Calculated density, volume per atom and formation energy of crystals of three elements

We calculated the density, volume per atom and formation energy of 14 crystals of three elements with PBE in VASP, and the table summarizes the results. Keep in mind that the mean atomic mass is taken from the formula and is not an outcome of the calculations.

| crystal | structure | density (g/cm³) | volume per atom (Å³) | mean atomic mass (u) | formation energy (eV/atom) |
|---|---|---|---|---|---|
| InCu6Sn | Pmm2 | 8.2 | 15.63 | 76.9 | 0.26 |
| V3Cd8Pd | P4/mmm | 8.2 | 19.52 | 96.5 | 0.19 |
| InBN2 | Pmmn | 5.3 | 12.02 | 38.4 | 0.04 |
| GaAuSe2 | I-42m | 5.2 | 33.70 | 106.2 | -0.06 |
| MgGeN2 | Ima2 | 3.8 | 13.77 | 31.2 | -0.21 |
| Ni3PdGe4 | P2_1/m | 8.2 | 14.48 | 71.6 | -0.33 |
| TaNbSe5 | Cm | 4.9 | 32.16 | 95.5 | -0.47 |
| TaMoN2 | C2/m | 12.0 | 10.52 | 76.2 | -0.69 |
| HfMo2N3 | Cm | 10.6 | 10.72 | 68.7 | -0.77 |
| TaNb3P4 | P1 | 7.6 | 15.95 | 72.9 | -1.02 |
| Ta2VN3 | Pmn2_1 | 12.3 | 10.26 | 75.8 | -1.14 |
| BaZrS3 | P6_3/mmc | 4.1 | 26.02 | 64.9 | -1.77 |
| Hf2GeO6 | P-3m1 | 9.3 | 10.43 | 58.4 | -2.61 |
| HfNbO4 | P2_1/c | 7.5 | 12.38 | 55.9 | -2.98 |

Crystals with a higher density mostly have a smaller volume per atom, though this is a tendency and not a strict rule. Compare InCu6Sn with InBN2. Although InCu6Sn has the higher density (8.2 g/cm³ versus 5.3 g/cm³), its volume per atom of 15.63 Å³ is larger than the 12.02 Å³ of InBN2. Even though its atoms take up more room, InCu6Sn ends up denser than InBN2. The reason is simply that the average atom in InCu6Sn is heavier, at 76.9 u compared with 38.4 u. Looking at the density column, the largest value is 12.3 g/cm³ for Ta2VN3 and the smallest is 3.8 g/cm³ for MgGeN2.